This table lists the minimum direct gaps of 11 crystals that contain oxygen, which I calculated with G0W0@PBEsol in VASP 6.6.1. I took the crystal structures as relaxed with r2SCAN and did not relax them again. Unlike the other columns, the mean atomic mass needs no calculation beyond the formula.

```json
[
  {"crystal": "Ta3NbO10", "structure": "Cm", "minimum direct gap (eV)": 3.22, "mean atomic mass (u)": 56.84},
  {"crystal": "SrO", "structure": "rock salt", "minimum direct gap (eV)": 5.16, "mean atomic mass (u)": 51.81},
  {"crystal": "TiWO5", "structure": "I4mm", "minimum direct gap (eV)": 2.02, "mean atomic mass (u)": 44.53},
  {"crystal": "CaSnO3", "structure": "cubic perovskite", "minimum direct gap (eV)": 4.59, "mean atomic mass (u)": 41.36},
  {"crystal": "InHO2", "structure": "Pmn2_1", "minimum direct gap (eV)": 3.39, "mean atomic mass (u)": 36.96},
  {"crystal": "MgZnO2", "structure": "Pmc2_1", "minimum direct gap (eV)": 3.94, "mean atomic mass (u)": 30.42},
  {"crystal": "LiNbO3", "structure": "R3c", "minimum direct gap (eV)": 5.26, "mean atomic mass (u)": 29.57},
  {"crystal": "CaCdC2O6", "structure": "R-3", "minimum direct gap (eV)": 6.83, "mean atomic mass (u)": 27.25},
  {"crystal": "CaZnC2O6", "structure": "R-3", "minimum direct gap (eV)": 7.91, "mean atomic mass (u)": 22.55},
  {"crystal": "SiO2", "structure": "C222_1", "minimum direct gap (eV)": 8.71, "mean atomic mass (u)": 20.03},
  {"crystal": "CO2", "structure": "P6_222", "minimum direct gap (eV)": 9.39, "mean atomic mass (u)": 14.67}
]
```

On the whole, a higher mean atomic mass goes with a smaller minimum direct gap in this table. Against this tendency, the minimum direct gap of SrO (5.16 eV) is larger than that of InHO2 (3.39 eV), although SrO has a higher mean atomic mass (51.81 u against 36.96 u). I split the table into the 3 crystals that contain carbon and the others. The mean minimum direct gap is 8.04 eV for the first group and 4.54 eV for the second.